### Calculated density of states near the Fermi level, density and formation energy of crystals that contain selenium

The following entries cover 15 crystals that contain selenium. Their density of states near the Fermi level, density and formation energy are calculated values, obtained with LDA in VASP.

```
crystal      structure  DOS within 0.2 eV of the Fermi level (states/eV per atom)  density (g/cm³)  formation energy (eV/atom)
NbSe2             R-3m                                                       0.58            6.593                      -0.838
Re2TeSe3          P3m1                                                       0.83           10.144                      -0.037
Hf2TeSe3          P3m1                                                       0.38            8.157                      -1.033
V2CoSe2S2           Cm                                                       0.67            6.269                      -0.868
CdSnTeSe          Pmm2                                                       0.14            6.791                      -0.320
Cd3Sn2TeSe4       I4mm                                                       0.15            6.970                      -0.400
ReMoSe2C2         P2/m                                                       0.38            8.520                       0.655
InAuSe2           P3m1                                                       0.19            7.294                      -0.191
InCoTeSe          P3m1                                                       0.41            7.488                      -0.237
PtSe2        CdI2 type                                                       0.26           10.107                      -0.424
ZnPbSeS         P4/mmm                                                       0.22            7.266                      -0.380
TaMoSe2S2        P-6m2                                                       0.44            7.325                      -0.978
SnSeS           P6_3mc                                                       0.37            5.746                      -0.199
TaMoSeS3          P3m1                                                       0.43            6.829                      -1.025
Cu3SbSe4         I-42m                                                       0.31            6.041                      -0.157
```

The density of states near the Fermi level and the formation energy show no clear relation in this table. The formation energy ranges from -1.033 eV/atom for Hf2TeSe3 to 0.655 eV/atom for ReMoSe2C2.